### Table of work function, surface energy, mean nearest-neighbour distance and band gap for films that contain indium

The table lists the work function, surface energy, mean nearest-neighbour distance and band gap of 12 films that contain indium, calculated with PBE in the unnamed plane-wave code.

| crystal | crystal structure | film | work function (eV) | surface energy (J/m²) | mean nearest-neighbour distance (Å) | band gap (eV) |
|---|---|---|---|---|---|---|
| InCu2Sb(11-20) | P-6m2 | 6.3 Å | 4.515 | 0.76 | 2.5871 | 0.000 |
| InBi(11-20) | NiAs type | 4.3 Å | 4.504 | 0.21 | 3.1423 | 0.000 |
| Al2In2CoAu(11-20) | R-3m | 6.3 Å | 4.321 | 0.97 | 2.5129 | 0.000 |
| InSb(100) | I-4m2 | 17.9 Å | 4.204 | 0.31 | 3.0350 | 0.000 |
| GaIn4Bi5(100) | I-4m2 | 7.2 Å | 4.140 | 0.27 | 2.9127 | 0.000 |
| InAuSn(001) | C2/m | 11.6 Å | 4.081 | 0.33 | 2.8553 | 0.000 |
| In2Ag(101) | I4/mcm | 4.4 Å | 4.020 | 0.51 | 2.9114 | 0.000 |
| Sc3GaIn2N6(100) | C2/m | 4.8 Å | 3.955 | 1.84 | 2.1337 | 0.000 |
| ScInN2(110) | P4/mmm | 4.6 Å | 3.868 | 0.85 | 2.1999 | 0.000 |
| Mg3ZnIn2(010) | P-62m | 14.9 Å | 3.636 | 0.55 | 2.9943 | 0.000 |
| TiNbInC(11-20) | P-6m2 | 7.9 Å | 3.591 | 2.15 | 2.3127 | 0.000 |
| ZrTiInN(11-20) | P-6m2 | 8.0 Å | 3.378 | 1.59 | 2.3062 | 0.000 |

Where the surface energy was higher, the mean nearest-neighbour distance was usually smaller. Mg3ZnIn2(010) and InAuSn(001) went against this. Mg3ZnIn2(010) had the higher surface energy, 0.55 J/m² against 0.33 J/m², but its mean nearest-neighbour distance, 2.9943 Å, was larger than the 2.8553 Å of InAuSn(001). Across the table, the 3 crystals that contain nitrogen had a mean surface energy of 1.43 J/m², and the others one of 0.67 J/m².